Calculated elastic constant C13, minimum optical phonon frequency and elastic constant C44 for crystals of space group P-3m1

Let us work through a set of 10 crystals of space group P-3m1. Their elastic constant C13, minimum optical phonon frequency and elastic constant C44 were calculated with UPET 0.3.1 at the PET-OMat-S level and are listed below. Unlike the other columns, the mean atomic mass was not calculated with the method above but worked out from the formula.

| crystal | C13 (GPa) | mean atomic mass (u) | min. optical phonon at Γ (cm⁻¹) | C44 (GPa) |
|---|---|---|---|---|
| HfMoN2 | 237.54 | 75.61 | 134.94 | 191.7 |
| FeCo3 | 55.80 | 58.16 | 84.44 | 40.8 |
| Ni2Ag3 | 54.98 | 88.20 | 71.31 | 24.9 |
| HfCrN2 | 159.40 | 64.62 | 143.84 | 116.7 |
| VCrBi2 | 58.45 | 130.22 | 92.56 | 61.8 |
| HfWN2 | 222.50 | 97.59 | 114.27 | 214.3 |
| MnWSb2 | 72.79 | 120.57 | 129.89 | 70.4 |
| Ru2W | 163.59 | 128.66 | -101.84 | 58.4 |
| ScAl2BiO6 | 143.42 | 40.39 | 75.96 | 116.6 |
| Co3Ni2 | 81.28 | 58.84 | 44.87 | 71.2 |

In most rows, the elastic constant C44 is higher when the elastic constant C13 is higher. This is a tendency rather than a strict rule. A departure from this is found for Ru2W and Co3Ni2. Although the elastic constant C13 of Ru2W is higher (163.59 GPa versus 81.28 GPa), its elastic constant C44 is lower (58.4 GPa versus 71.2 GPa). Among the crystals, 3 contain hafnium. Their elastic constant C44 averages 174.2 GPa, and that of the other crystals averages 63.4 GPa. Of all the crystals listed, HfWN2 has the highest elastic constant C44, 214.3 GPa, while Ni2Ag3 has the lowest, 24.9 GPa. A simple case is HfCrN2 116.7 GPa, HfMoN2 191.7 GPa, HfWN2 214.3 GPa. Moving down the group, the elastic constant C44 increases at every step.

Look at the signs in the phonon table. Any negative entry is how an imaginary frequency is written, and an imaginary frequency tells us the structure is not stable in this form.